**Band gaps for a set of crystals that contain magnesium**

Table 1 lists the band gaps of 10 crystals that contain magnesium, calculated at the AM05 level with SIESTA. Structural relaxation had been carried out beforehand with PBEsol. The mean atomic mass is not a calculated quantity but follows directly from the chemical formula.

<table>
<tr><th>crystal</th><th>band gap (eV)</th><th>mean atomic mass (u)</th></tr>
<tr><td>MgAu2P (Cmcm)</td><td>0.000</td><td>112</td></tr>
<tr><td>MgMnSb2 (P4/nmm)</td><td>0.000</td><td>81</td></tr>
<tr><td>MgHfN2 (I4_1/amd)</td><td>0.644</td><td>58</td></tr>
<tr><td>MgSnO2 (P2_1/m)</td><td>1.744</td><td>44</td></tr>
<tr><td>MgZn2S3 (I-4m2)</td><td>2.698</td><td>42</td></tr>
<tr><td>Mg2ZnCdO4 (Amm2)</td><td>1.568</td><td>36</td></tr>
<tr><td>Mg14SnSb (Amm2)</td><td>0.000</td><td>36</td></tr>
<tr><td>MgGeN2 (Pna2_1)</td><td>2.826</td><td>31</td></tr>
<tr><td>MgZrH3 (Cmcm)</td><td>0.000</td><td>24</td></tr>
<tr><td>MgTiH3 (Cmcm)</td><td>0.000</td><td>15</td></tr>
</table>

In the present data, mean atomic mass and band gap vary largely independently of each other.